# Calculated effective electron mass and band gap for crystals that contain oxygen

We take 14 crystals that contain oxygen and compare their effective electron mass and band gap, calculated with PBE+D3(BJ) using VASP 6.6.1. The atoms sit where a prior PBEsol relaxation put them. Unlike the other columns, the mean atomic mass is fixed by the formula rather than calculated.

| crystal | electron mass (mₑ) | mean atomic mass (u) | band gap (eV) |
|---|---|---|---|
| Ag8SO3 (F-43m) | 0.45 | 78.6 | 0.423 |
| K5AuI2O2 (Pbam) | 0.79 | 67.8 | 2.136 |
| GaInCdO4 (R3m) | 0.16 | 51.6 | 0.743 |
| ZnCdSnO4 (Imma) | 0.18 | 51.5 | 0.556 |
| KLaSn2O6 (P4/mmm) | 0.21 | 51.1 | 1.508 |
| LiCd5O3F5 (R3m) | 0.26 | 50.9 | 0.871 |
| La4AlGa3O12 (R-3) | 0.56 | 49.2 | 4.240 |
| ZnCdGeO4 (Imma) | 0.20 | 44.9 | 0.703 |
| La4Al3GaO12 (R-3) | 1.12 | 44.9 | 4.194 |
| Mg3Zn2CdO6 (P3m1) | 0.30 | 34.3 | 1.640 |
| SiGe3O8 (R-3) | 0.21 | 31.2 | 1.662 |
| MgZnO2 (Cm) | 0.27 | 30.4 | 1.972 |
| Si3GeO8 (C2/m) | 0.44 | 23.7 | 3.909 |
| SiO2 (C2) | 0.58 | 20.0 | 5.733 |

A larger effective electron mass usually comes with a larger band gap here, with some exceptions. Ag8SO3 breaks this: its effective electron mass is larger than that of SiGe3O8, 0.45 mₑ against 0.21 mₑ, yet its band gap is smaller, 0.423 eV against 1.662 eV. Averaged over the 3 crystals that contain silicon, the band gap is 3.768 eV, against 1.726 eV for the rest. The largest band gap belongs to SiO2, at 5.733 eV, and the smallest band gap to Ag8SO3, at 0.423 eV.